Table of band gaps for crystals that contain zinc

Below are 11 crystals that contain zinc with their band gaps. The values come from calculations with PBE, run in VASP. The structures were not relaxed with the method used here. They were relaxed with PBEsol first. Unlike the other values, the mean atomic mass follows directly from the formula.

| crystal | mean atomic mass (u) | band gap (eV) |
|---|---|---|
| Zn2CrGe2 (Imm2) | 65.6 | 0.00 |
| ZnCu5 (P-3m1) | 63.9 | 0.00 |
| Zn5Ga3 (R-3m) | 67.0 | 0.00 |
| Zn13Fe (C2/m) | 64.7 | 0.00 |
| Mg3Zn2HgO6 (P3m1) | 41.7 | 0.17 |
| ZnPb6Te7 (R-3m) | 157.3 | 0.22 |
| Zn3CdS4 (Pm) | 54.6 | 1.83 |
| La2TiZnO6 (Fm-3m) | 48.7 | 2.41 |
| ZnGeO3 (R-3) | 37.2 | 2.43 |
| Ca2Hf4ZnSnO12 (Immm) | 58.5 | 3.30 |
| Mg6ZnO7 (R-3m) | 23.1 | 3.54 |

The 5 crystals that contain oxygen have a mean band gap of 2.37 eV. The rest average 0.34 eV. Most pairs of crystals follow one pattern. The one with the higher mean atomic mass has the smaller band gap. ZnPb6Te7 and ZnCu5 go against this. The mean atomic mass of ZnPb6Te7 is higher, 157.3 u against 63.9 u. Yet its band gap is larger, 0.22 eV against 0.00 eV.